**Calculated volume per atom and formation energy of crystals that contain tellurium**

For 10 crystals that contain tellurium, we calculated the volume per atom and formation energy with r2SCAN+D4 as implemented in VASP 6.6.1.

| crystal | volume per atom (Å³) | formation energy (eV/atom) |
|---|---|---|
| BaLaAgTeO6 (F-43m) | 14.464 | −2.1208 |
| AgTe2Se (I4/mmm) | 25.490 | −0.0221 |
| GaSb3Te2Se2S2 (Cm) | 27.560 | −0.2659 |
| Sb2TeSe2 (R-3m) | 29.011 | −0.1958 |
| SiTeS (Ima2) | 30.842 | −0.4013 |
| In2TeSe (P6_3mc) | 33.146 | −0.5415 |
| Bi3SbTe6 (Pm) | 34.793 | −0.2387 |
| GaIn3Te4 (P3m1) | 34.828 | −0.4330 |
| SiTe2 (Ibam) | 35.207 | −0.0529 |
| TeBr2 (rutile) | 42.831 | −0.3183 |

Across the table, the formation energy spans from −2.1208 eV/atom for BaLaAgTeO6 up to −0.0221 eV/atom for AgTe2Se. In this table, the volume per atom and the formation energy show no clear relation.